**Transverse speed of sound and Young's modulus calculated for crystals of space group Pa-3**

The table below gives the transverse speed of sound and Young's modulus for 7 crystals of space group Pa-3. All values were obtained from rVV10 calculations carried out in the unnamed plane-wave code.

<table>
<tr><th>crystal</th><th>transverse speed of sound (km/s)</th><th>Young's modulus (GPa)</th></tr>
<tr><td>PdSe2</td><td>1.568</td><td>48</td></tr>
<tr><td>ZrTe2</td><td>1.907</td><td>60</td></tr>
<tr><td>PdTe2</td><td>1.704</td><td>61</td></tr>
<tr><td>VTe2</td><td>2.482</td><td>97</td></tr>
<tr><td>MoTe2</td><td>2.327</td><td>101</td></tr>
<tr><td>WTe2</td><td>2.152</td><td>113</td></tr>
<tr><td>MoSe2</td><td>2.712</td><td>124</td></tr>
</table>

In general, the transverse speed of sound increases with the Young's modulus, so that a higher Young's modulus mostly goes along with a higher transverse speed of sound. Comparing WTe2 and VTe2 shows a deviation from this behaviour, since WTe2 combines a higher Young's modulus (113 GPa against 97 GPa) with a transverse speed of sound that is lower (2.152 km/s against 2.482 km/s). With a Young's modulus of 124 GPa, MoSe2 stands at the upper end of the range, while PdSe2, at 48 GPa, marks the lower end.